## Computed lattice parameter a and band gap for crystals with the half-Heusler structure

Calculated with r2SCAN in GPAW, the lattice parameter a and band gap of 16 crystals with the half-Heusler structure are collected in the table below. Unlike the other columns, the mean atomic mass comes from the formula rather than from the calculations.

```
crystal,a (Å),band gap (eV),mean atomic mass (u)
MgScGa,6.459,0.151,46
MnAuSb,6.437,0.000,125
LiAlSn,6.417,0.355,51
NaAlGe,6.323,0.593,41
NaZnAs,6.259,0.336,54
ZnAuAs,6.163,0.000,112
TiRuTe,6.098,1.023,92
LiCdP,6.095,1.067,50
LiAlGe,5.987,0.296,36
TiPtGe,5.946,1.089,105
LiAlSi,5.926,0.329,21
TiRhAs,5.868,1.039,75
TiCoSb,5.852,1.212,76
TiCoAs,5.572,1.476,61
CaHF,5.422,5.154,20
VCoSi,5.395,0.829,46
```

Of all entries, MgScGa shows the largest lattice parameter a and VCoSi the smallest, with 6.459 Å and 5.395 Å respectively. Crystals with a larger band gap mostly have a smaller lattice parameter a. An exception is NaAlGe against LiAlGe: NaAlGe has the larger band gap of the two (0.593 eV against 0.296 eV), yet its lattice parameter a of 6.323 Å is larger than that of LiAlGe (5.987 Å). Another exception is TiRuTe compared with LiAlSi. Although the band gap of TiRuTe is larger (1.023 eV versus 0.329 eV), its lattice parameter a (6.098 Å) is larger than that of LiAlSi (5.926 Å). Along the series LiAlSi 5.926 Å, LiAlGe 5.987 Å, LiAlSn 6.417 Å, where one element moves down its group, the lattice parameter a rises at each step. The 3 crystals that contain cobalt have a mean lattice parameter a of 5.606 Å, the others one of 6.108 Å.